The longitudinal speed of sound, density and shear modulus given here for 15 crystals that contain strontium are results of MACE-MPA-0 calculations carried out with MACE 0.3.16.

| crystal | longitudinal speed of sound (km/s) | density (g/cm³) | shear modulus (GPa) |
|---|---|---|---|
| SrMnPb2 (I4/mmm) | 2.301 | 7.54 | 11.8 |
| Sr2HgBi2 (Ibam) | 2.455 | 7.17 | 8.9 |
| Sr2ZnPd2 (C2/c) | 3.416 | 6.10 | 21.0 |
| SrZn2SbAs (P3m1) | 3.647 | 5.41 | 18.4 |
| SrZrPd4Si4 (P4mm) | 4.831 | 6.81 | 32.3 |
| BaSr5O6 (P-62m) | 4.949 | 5.09 | 38.9 |
| SrMgS2 (R-3m) | 5.584 | 3.24 | 32.7 |
| SrGe2PbO6 (R-3m) | 6.234 | 7.58 | 98.6 |
| Ba2SrZr2SnO9 (Cmmm) | 6.333 | 5.99 | 72.3 |
| SrTiO3 (R3m) | 6.600 | 4.92 | 63.6 |
| Sr3Al2O6 (I4/mmm) | 6.735 | 4.71 | 70.1 |
| SrSc2NbO6 (Pmc2_1) | 6.808 | 4.96 | 59.4 |
| SrTi2PbO6 (Fm-3m) | 6.829 | 6.50 | 96.8 |
| Sr2TiSnO6 (Fm-3m) | 7.031 | 5.59 | 92.3 |
| SrTiO3 (cubic perovskite) | 8.003 | 4.97 | 108.3 |

A longitudinal speed of sound of 8.003 km/s is calculated for SrTiO3 (cubic perovskite), the highest value in the table. The lowest, 2.301 km/s, belongs to SrMnPb2. The shear modulus mostly increases along with the longitudinal speed of sound.

An exception is SrSc2NbO6: its longitudinal speed of sound is higher than that of SrGe2PbO6 (6.808 km/s against 6.234 km/s), yet its shear modulus is lower (59.4 GPa against 98.6 GPa). Averaged over the 9 crystals that contain oxygen, the longitudinal speed of sound is 6.614 km/s. Over the other crystals it is 3.706 km/s.

It cannot be concluded from these calculations that all of the crystals can be made. Several exist only on paper.